**Calculated maximum zone-centre phonon frequency without LO shift and maximum atomic spin moment, crystals that contain gadolinium**

The following table holds maximum zone-centre phonon frequency without LO shift and maximum atomic spin moment of 10 crystals that contain gadolinium, as computed with r2SCAN in VASP.

\begin{tabular}{lrrr}
\hline
crystal & structure & max. phonon at Γ, no LO shift (cm⁻¹) & max. spin moment of an atom (μB) \\
\hline
GdAg & CsCl type & 105.89 & 6.958 \\
GdCd & CsCl type & 111.15 & 7.024 \\
GdIn & CsCl type & 117.75 & 6.968 \\
GdNiSb & half-Heusler & 164.41 & 6.834 \\
GdMg & CsCl type & 208.32 & 7.043 \\
GdS & rock salt & 272.09 & 6.750 \\
Gd2SeO2 & P-3m1 & 439.85 & 6.755 \\
GdPd2P2 & I4/mmm & 453.48 & 6.780 \\
KGdO2 & R-3m & 466.30 & 6.750 \\
Gd2TeO2 & I4/mmm & 491.85 & 6.754 \\
\hline
\end{tabular}

The maximum zone-centre phonon frequency without LO shift and the maximum atomic spin moment tend to move in opposite directions: a higher maximum zone-centre phonon frequency without LO shift usually comes with a smaller maximum atomic spin moment. Not every pair follows the pattern. For GdMg and GdAg, the maximum zone-centre phonon frequencies without LO shift are 208.32 cm⁻¹ and 105.89 cm⁻¹, so GdMg has the higher maximum zone-centre phonon frequency without LO shift, yet the maximum atomic spin moments are 7.043 μB and 6.958 μB, and the maximum atomic spin moment of GdMg is the larger one. The comparison of GdPd2P2 with GdS yields a further exception. Here GdPd2P2 shows the higher maximum zone-centre phonon frequency without LO shift, 453.48 cm⁻¹ against 272.09 cm⁻¹ for GdS, and still its maximum atomic spin moment is larger, namely 6.780 μB rather than 6.750 μB.